Calculations with HSE06 in VASP 6.6.1 supply the electron affinity and ionisation energy of the 7 films that contain antimony shown below. These calculations start from structures that had been relaxed with PBE.

```
crystal          crystal structure    film  electron affinity (eV)  ionisation energy (eV)
Al3Sb2P(100)                 I-4m2   8.5 Å                   3.957                     5.3
Al4GaSb5(11-20)                R3m   8.8 Å                   3.865                     5.2
CuSbS2(100)                   Pnma   9.2 Å                   4.174                     5.2
GaIn2Sb3(010)                 Imm2   6.9 Å                   4.227                     4.9
BiSbSe3(100)                  Pnma   5.8 Å                   4.326                     5.8
AlGaSbP(11-20)                P3m1   8.3 Å                   3.607                     5.5
AlSb(110)              zinc blende  11.0 Å                   4.088                     5.3
```

Of the crystals in the table, BiSbSe3(100) has the largest electron affinity, at 4.326 eV, and AlGaSbP(11-20) the smallest, at 3.607 eV. For the crystals listed, knowledge of the ionisation energy gives little indication of the electron affinity. Averaged over the 4 crystals that contain aluminium, the electron affinity amounts to 3.879 eV. For the others, the average is 4.242 eV.